Table of mean nearest-neighbour distance, Fermi velocity and degree of spin polarisation near the Fermi level for crystals that contain nickel

Using VASP with PBE+rVV10L, mean nearest-neighbour distance, Fermi velocity and degree of spin polarisation near the Fermi level were computed for 6 crystals that contain nickel, and these values make up the table below. Only the mean atomic mass was obtained without calculation, simply from the formula.

```
crystal   structure  mean nearest-neighbour distance (Å)  mean atomic mass (u)  mean Fermi velocity (×10⁵ m/s)  degree of spin polarisation (%)
TaCoNiRu      F-43m                                2.599                 99.91                           1.624                            75.42
HfCoNiRu      F-43m                                2.635                 99.30                           1.911                            63.98
CoNiCuRu      F-43m                                2.507                 70.56                           1.593                            43.86
TiCoNiRu      F-43m                                2.554                 66.64                           1.550                            63.28
MnZnNi2        Pmmm                                2.508                 59.43                           4.503                             3.51
FeNi         P4/mmm                                2.499                 57.27                           4.659                            42.22
```

Next, set mean atomic mass against degree of spin polarisation near the Fermi level. On the whole, the crystals with a higher mean atomic mass are those with a higher degree of spin polarisation near the Fermi level. CoNiCuRu runs against this trend. Its mean atomic mass is higher than that of TiCoNiRu (70.56 u against 66.64 u), yet its degree of spin polarisation near the Fermi level is lower (43.86 % against 63.28 %). Reading down the column, TaCoNiRu has the highest degree of spin polarisation near the Fermi level, 75.42 %, and MnZnNi2 the lowest, 3.51 %.